## Table of band gaps for crystals that contain oxygen

Calculations with PBE in CP2K 2026.2 gave band gaps for 16 crystals that contain oxygen, as tabulated below. Before the calculations, each structure was relaxed with PBEsol. Unlike the other columns, mean atomic mass follows from the formula alone.

```
crystal              band gap (eV)  mean atomic mass (u)
NaLaTa2O6 (P4/mmm)            0.00                 61.98
BaSrZrHfO6 (P4/nmm)           3.37                 59.07
Ti4In2SiO (P-3m1)             0.00                 58.15
BaNb2SnO6 (P4/mmm)            0.00                 53.78
ZrHf2TiO8 (P-4m2)             2.32                 52.01
WMoO5 (I4mm)                  0.00                 51.40
Na3AuO3 (P4_2/mnm)            2.04                 44.85
TaVO5 (Cmcm)                  1.02                 44.56
RuO2 (Pa-3)                   0.00                 44.36
LaScNiO4 (I4mm)               0.00                 43.79
HfTi2MoO8 (Cmm2)              0.00                 41.51
TaNbAl2O8 (Cm)                3.11                 37.98
LaYAl2O6 (Fm-3m)              3.07                 37.78
Cr2CoO4 (spinel)              0.89                 32.42
CaTiO3 (I4/mcm)               2.40                 27.19
TiVO4 (P2_1/m)                0.29                 27.13
```

The data show no consistent pattern between band gap and mean atomic mass.